The table below lists 6 crystals that contain molybdenum. For each crystal it gives the maximum atomic spin moment and mean nearest-neighbour distance. All values were calculated with r2SCAN+rVV10 in the unnamed plane-wave code.

| crystal | max. spin moment of an atom (μB) | mean nearest-neighbour distance (Å) |
|---|---|---|
| PtMoSeS3 (Pm) | 0.06 | 2.39 |
| InMoO4 (Cmmm) | 0.62 | 1.97 |
| AlFe2Mo (Heusler) | 0.63 | 2.51 |
| Rb3Mo2Cl9 (P6_3/mmc) | 1.32 | 2.63 |
| MoSe2 (Pa-3) | 2.03 | 2.59 |
| CoMoTeO6 (P2_12_12) | 2.65 | 1.85 |

The maximum atomic spin moment is largest for CoMoTeO6. Its value is 2.65 μB. The maximum atomic spin moment is smallest for PtMoSeS3. Its value is 0.06 μB. Next, compare the mean nearest-neighbour distance with the maximum atomic spin moment. In this table, the two show no clear relation.